**Crystals that contain oxygen compared by band gap and transverse speed of sound**

Take 6 crystals that contain oxygen. Their band gap and transverse speed of sound were worked out with r2SCAN in the unnamed plane-wave code, and that is what the table shows.

| crystal | structure | band gap (eV) | transverse speed of sound (km/s) |
|---|---|---|---|
| Gd4BiSbO4 | Pmmn | 0.000 | 2.06 |
| HfTi2Pb3O9 | Cm | 2.574 | 2.25 |
| SiO2 | rutile | 6.512 | 7.28 |
| YNbO4 | P2/c | 3.885 | 3.55 |
| Ga3InO6 | R3 | 2.914 | 3.64 |
| HgReO3 | cubic perovskite | 0.000 | 2.54 |

Looking across the table, a higher transverse speed of sound tends to come with a larger band gap. The tendency does not hold for every pair. Ga3InO6 has the higher transverse speed of sound (3.64 km/s against 3.55 km/s for YNbO4), yet its band gap of 2.914 eV is smaller than that of YNbO4, at 3.885 eV.